Below are calculated values of band gaps for 12 crystals with the zinc-blende structure. The calculations used PBEsol in FLEUR. Before these calculations, each structure had been relaxed with HSE06. The mean atomic mass is given for reference. It follows from the formula alone.

```json
[
  {"crystal": "BN", "band gap (eV)": 4.298, "mean atomic mass (u)": 12.4},
  {"crystal": "MgS", "band gap (eV)": 3.293, "mean atomic mass (u)": 28.2},
  {"crystal": "MgSe", "band gap (eV)": 2.486, "mean atomic mass (u)": 51.6},
  {"crystal": "BeSe", "band gap (eV)": 2.484, "mean atomic mass (u)": 44.0},
  {"crystal": "SrO", "band gap (eV)": 2.386, "mean atomic mass (u)": 51.8},
  {"crystal": "GaN", "band gap (eV)": 1.717, "mean atomic mass (u)": 41.9},
  {"crystal": "BP", "band gap (eV)": 1.121, "mean atomic mass (u)": 20.9},
  {"crystal": "CdTe", "band gap (eV)": 0.549, "mean atomic mass (u)": 120.0},
  {"crystal": "InP", "band gap (eV)": 0.503, "mean atomic mass (u)": 72.9},
  {"crystal": "SiGe", "band gap (eV)": 0.475, "mean atomic mass (u)": 50.4},
  {"crystal": "CdSe", "band gap (eV)": 0.422, "mean atomic mass (u)": 95.7},
  {"crystal": "MnTe", "band gap (eV)": 0.000, "mean atomic mass (u)": 91.3}
]
```

The mean atomic mass tends to fall as the band gap rises. Some crystals do not follow this. MgSe and BP do not fit the tendency. The band gap is 2.486 eV for MgSe and 1.121 eV for BP. The mean atomic mass is 51.6 u for MgSe and 20.9 u for BP, so the mean atomic mass of MgSe is higher. The band gap ranges from 0.000 eV for MnTe to 4.298 eV for BN.